### Notes on crystals that contain molybdenum: formation energy and Drude plasma energy

The table lists 8 crystals that contain molybdenum with their formation energy and Drude plasma energy. All values were calculated with PBEsol in VASP.

| crystal | structure | formation energy (eV/atom) | Drude plasma energy (eV) |
|---|---|---|---|
| VMoN | Imma | -0.7558 | 3.6 |
| ZrMoC | I4_1md | -0.3470 | 2.7 |
| ZrNbMoC2 | R3m | -0.5642 | 3.9 |
| Nb2Mo | Fmmm | -0.0597 | 8.1 |
| TaNb2MoC2 | P3m1 | -0.4994 | 4.0 |
| CuMo | P4/nmm | 0.2494 | 5.1 |
| LaMo2B2 | I4/mmm | -0.1045 | 4.1 |
| AlNiRuMo | P4mm | -0.3082 | 4.9 |

The Drude plasma energy spans a range from 2.7 eV for ZrMoC to 8.1 eV for Nb2Mo. A trend is visible. Crystals with a higher formation energy mostly show a higher Drude plasma energy. Not every pair follows this. ZrMoC has a formation energy of -0.3470 eV/atom, and ZrNbMoC2 one of -0.5642 eV/atom. The Drude plasma energy of ZrMoC is lower, however, at 2.7 eV compared with 3.9 eV. On average, the Drude plasma energy is 3.5 eV for the 3 crystals that contain carbon, and 5.2 eV for the rest.